**Gap between filled and empty levels and maximum atomic spin moment computed for a set of point defects in crystals that contain nitrogen**

What follows are 18 point defects in crystals that contain nitrogen with their gap between filled and empty levels and maximum atomic spin moment. Every value comes from our own PBE0@PBE calculations in GPAW. The crystal structures were relaxed beforehand with PBE, not with the method used for these values.

| crystal | crystal structure | defect | gap between filled and empty levels (eV) | max. spin moment of an atom (μB) |
|---|---|---|---|---|
| LiSiNO | Pca2_1 | Li-on-Si antisite, cell of 32 atoms | 1.800 | 0.374 |
| GaInN2 | R3m | In vacancy, cell of 27 atoms | 1.403 | 0.263 |
| YGa9In2N12 | P1 | Ga vacancy (site 4 of 9), cell of 23 atoms | 1.383 | 0.260 |
| SiGe5N8 | Pm | C-doped, cell of 28 atoms | 2.754 | 0.247 |
| Si3Ge3N8 | R3 | C-doped, cell of 28 atoms | 3.075 | 0.242 |
| Zr3Ge3N8 | R3 | Ge vacancy, cell of 27 atoms | 1.281 | 0.238 |
| Ge3N4 | I-43d | C-doped, cell of 28 atoms | 2.893 | 0.237 |
| GaAlN2 | Cm | Al vacancy (site 1 of 3), cell of 35 atoms | 1.107 | 0.234 |
| Si5GeN8 | I-4 | C-doped, cell of 28 atoms | 2.985 | 0.229 |
| Al3Ga2InN6 | Cm | Ga vacancy (site 1 of 2), cell of 35 atoms | 0.927 | 0.227 |
| AlN | wurtzite | Al vacancy, cell of 35 atoms | 1.393 | 0.221 |
| MgZnSi2N4 | P2_1 | 12.5% C | 2.220 | 0.204 |
| Zr3Hf3N4O6 | Cm | 12.5% C | 1.498 | 0.173 |
| Si2GeN4 | Pm | Sb-doped, cell of 28 atoms | 1.939 | 0.165 |
| Si3N4 | P6_3/m | N interstitial, cell of 29 atoms | 2.977 | 0.162 |
| AlGa4InN6 | P3m1 | Ga interstitial, cell of 37 atoms | 1.372 | 0.129 |
| LiYNCl | R3m | H interstitial, cell of 29 atoms | 1.530 | 0.106 |
| AlB2N3 | Cm | N vacancy (next to 2 B), cell of 29 atoms | 2.207 | 0.067 |

No crystal in the table has a gap between filled and empty levels above that of C-doped Si3Ge3N8 (3.075 eV) or below that of the Ga vacancy in Al3Ga2InN6 (0.927 eV). As far as this table goes, the gap between filled and empty levels and the maximum atomic spin moment are not related in any obvious way.